**Films that contain silicon: density of states near the Fermi level and work function**

The table below lists the density of states near the Fermi level and work function of 15 films that contain silicon, all calculated with BLYP in SIESTA 5.4.2. We did not relax the structures with the same method. They had been relaxed with PBEsol before these calculations.

```json
[
  {"crystal": "CoNiSi4(101)", "crystal structure": "P4/mmm", "film": "12.3 Å", "DOS within 0.2 eV of the Fermi level (states/eV per atom)": 0.3, "work function (eV)": 4.4},
  {"crystal": "Ni2RuSi6(10-10)", "crystal structure": "P-3m1", "film": "10.0 Å", "DOS within 0.2 eV of the Fermi level (states/eV per atom)": 0.3, "work function (eV)": 4.3},
  {"crystal": "NiPdSiGe(100)", "crystal structure": "Pmn2_1", "film": "6.9 Å", "DOS within 0.2 eV of the Fermi level (states/eV per atom)": 0.4, "work function (eV)": 4.1},
  {"crystal": "Ti2Si3Ge(100)", "crystal structure": "C2", "film": "8.4 Å", "DOS within 0.2 eV of the Fermi level (states/eV per atom)": 0.5, "work function (eV)": 3.6},
  {"crystal": "Ni2SiGe(010)", "crystal structure": "Pmc2_1", "film": "11.2 Å", "DOS within 0.2 eV of the Fermi level (states/eV per atom)": 0.5, "work function (eV)": 3.8},
  {"crystal": "La3Lu2Pt10Si5Ge5(010)", "crystal structure": "–", "film": "11 Å, Lu at the surface", "DOS within 0.2 eV of the Fermi level (states/eV per atom)": 0.5, "work function (eV)": 3.9},
  {"crystal": "La3Sc2Pt10Si5Ge5(010)", "crystal structure": "–", "film": "11 Å, Sc at the surface", "DOS within 0.2 eV of the Fermi level (states/eV per atom)": 0.5, "work function (eV)": 4.0},
  {"crystal": "MnSi(001)", "crystal structure": "P2_13", "film": "6.7 Å", "DOS within 0.2 eV of the Fermi level (states/eV per atom)": 0.6, "work function (eV)": 3.8},
  {"crystal": "Ni4SiGe(010)", "crystal structure": "Pmn2_1", "film": "15.0 Å", "DOS within 0.2 eV of the Fermi level (states/eV per atom)": 0.6, "work function (eV)": 4.1},
  {"crystal": "IrSi2(111)", "crystal structure": "–", "film": "10 Å, Si at the surface", "DOS within 0.2 eV of the Fermi level (states/eV per atom)": 0.6, "work function (eV)": 4.6},
  {"crystal": "TiTaSi4(010)", "crystal structure": "Amm2", "film": "5.3 Å", "DOS within 0.2 eV of the Fermi level (states/eV per atom)": 0.6, "work function (eV)": 4.0},
  {"crystal": "MnCoSi(100)", "crystal structure": "Pnma", "film": "5.6 Å", "DOS within 0.2 eV of the Fermi level (states/eV per atom)": 0.7, "work function (eV)": 3.3},
  {"crystal": "ZrSi(001)", "crystal structure": "Pnma", "film": "10.6 Å", "DOS within 0.2 eV of the Fermi level (states/eV per atom)": 0.7, "work function (eV)": 3.2},
  {"crystal": "FeCoSi(110)", "crystal structure": "–", "film": "8 Å, Fe at the surface", "DOS within 0.2 eV of the Fermi level (states/eV per atom)": 0.9, "work function (eV)": 4.1},
  {"crystal": "Fe3Si(110)", "crystal structure": "Fm-3m", "film": "5.9 Å", "DOS within 0.2 eV of the Fermi level (states/eV per atom)": 0.9, "work function (eV)": 4.2}
]
```

Sorted from the largest work function to the smallest work function, the list starts with IrSi2(111) at 4.6 eV and ends with ZrSi(001) at 3.2 eV. In this table the work function and the density of states near the Fermi level show no clear relation to each other.